Calculated gap between filled and empty levels and maximum atomic spin moment of point defects in crystals that contain nickel

For this exercise we took 9 point defects in crystals that contain nickel and calculated their gap between filled and empty levels and maximum atomic spin moment with PBE, using GPAW 26.7.0. The results are in the table.

```
crystal    crystal structure                                     defect  gap between filled and empty levels (eV)  max. spin moment of an atom (μB)
K2NiF4                I4/mmm                 Cu-doped, cell of 28 atoms                                     0.000                              1.62
NaNiO2                  C2/m               Na vacancy, cell of 35 atoms                                     0.097                              0.74
KNiP3O9                   R3  O vacancy (site 3 of 3), cell of 27 atoms                                     1.197                              1.67
NiCO3                   R-3c               Ni vacancy, cell of 29 atoms                                     0.000                              1.62
RbNiCl3             P6_3/mmc               Cl vacancy, cell of 29 atoms                                     0.192                              1.49
KNiF3       cubic perovskite                 Au-doped, cell of 30 atoms                                     0.047                              1.60
InNi2SbO6                 R3        Sb-on-In antisite, cell of 40 atoms                                     0.580                              1.60
NiH2SO5                 C2/c                H vacancy, cell of 35 atoms                                     0.172                              1.64
MgNiO2                  R-3m                O vacancy, cell of 27 atoms                                     0.000                              1.57
```

Of all the crystals, the O vacancy in KNiP3O9 had the largest maximum atomic spin moment (1.67 μB), while the Na vacancy in NaNiO2 had the smallest (0.74 μB). We also compared the maximum atomic spin moment with the gap between filled and empty levels, but in this table the two showed no clear relation.